Calculated electron affinity, ionisation energy and minimum direct gap for films with (10-11) faces

Here we turn to 11 films with (10-11) faces. Their electron affinity, ionisation energy and minimum direct gap, as calculated with HSE06 in the unnamed code, are listed in the table that follows.

| crystal | crystal structure | film | electron affinity (eV) | ionisation energy (eV) | minimum direct gap (eV) |
|---|---|---|---|---|---|
| ZnGeO3(10-11) | R-3 | 4.1 Å | 3.5 | 7.4 | 4.1 |
| ZrGe2O6(10-11) | P-31m | 12.4 Å | 3.2 | 8.2 | 5.1 |
| TiZnO3(10-11) | R-3 | 8.4 Å | 3.2 | 7.7 | 4.6 |
| Si(10-11) | P6_3/mmc | 4.4 Å, H-capped | 3.1 | 5.5 | 2.7 |
| MgZn2N2(10-11) | P-3m1 | 5.1 Å | 3.0 | 4.2 | 1.2 |
| MgGeO3(10-11) | R-3 | 12.3 Å | 2.8 | 7.1 | 4.3 |
| Sc6TeO12(10-11) | R-3 | 11.8 Å | 2.5 | 7.2 | 4.8 |
| Hf2CN4(10-11) | P-3m1 | 8.5 Å | 2.3 | 6.2 | 4.1 |
| CaSnO3(10-11) | R-3 | 9.1 Å | 2.2 | 6.0 | 3.8 |
| SrTa2O6(10-11) | P-31m | 10.4 Å | 2.2 | 8.2 | 6.1 |
| SrMg2As2(10-11) | P-3m1 | 16.9 Å | 2.1 | 4.1 | 2.2 |

On the whole, crystals with a larger minimum direct gap also tend to have a higher ionisation energy, although the trend is not without exceptions. MgGeO3(10-11) is one case that doesn't fit. Its minimum direct gap of 4.3 eV is larger than the 4.1 eV of ZnGeO3(10-11). Its ionisation energy of 7.1 eV is lower than the 7.4 eV of ZnGeO3(10-11). If we separate out the 7 crystals that contain oxygen, their mean ionisation energy comes to 7.4 eV, compared with 5.0 eV for the others.